Table of density, mean nearest-neighbour distance and degree of spin polarisation near the Fermi level for crystals that contain osmium

The table below covers 9 crystals that contain osmium. Its columns give the density, mean nearest-neighbour distance and degree of spin polarisation near the Fermi level. None of these values was measured. They come from PBE calculations in GPAW.

\begin{tabular}{lrrrr}
\hline
crystal & structure & density (g/cm³) & mean nearest-neighbour distance (Å) & degree of spin polarisation (\%) \\
\hline
MnGaPtOs & F-43m & 14.76 & 2.65 & 81.8 \\
VOs2Si & Heusler & 14.29 & 2.59 & 81.0 \\
Ba2ZnOsO6 & Fm-3m & 7.62 & 2.15 & 94.1 \\
Ba2CdOsO6 & Fm-3m & 7.53 & 2.17 & 98.3 \\
Sr2OsGeO6 & Fm-3m & 7.33 & 2.09 & 72.8 \\
Ba2CaOsO6 & Fm-3m & 6.65 & 2.18 & 84.1 \\
K2OsI5Br & I4mm & 4.57 & 2.94 & 99.0 \\
K2OsBrF5 & I4mm & 3.89 & 2.22 & 100.0 \\
K2OsBrCl5 & I4mm & 3.41 & 2.63 & 100.0 \\
\hline
\end{tabular}

Among the crystals that contain potassium, 3 in all, the mean degree of spin polarisation near the Fermi level is 99.7 %. Among the others it is 85.3 %. Compare the degree of spin polarisation near the Fermi level with the density. On the whole, a higher degree of spin polarisation near the Fermi level comes with a lower density. The tendency does not always hold. For MnGaPtOs the degree of spin polarisation near the Fermi level is 81.8 %, for Sr2OsGeO6 it is 72.8 %. The density of MnGaPtOs is 14.76 g/cm³, which is higher than the 7.33 g/cm³ of Sr2OsGeO6.

These results say nothing about whether each crystal can be made. Some of them exist only on paper.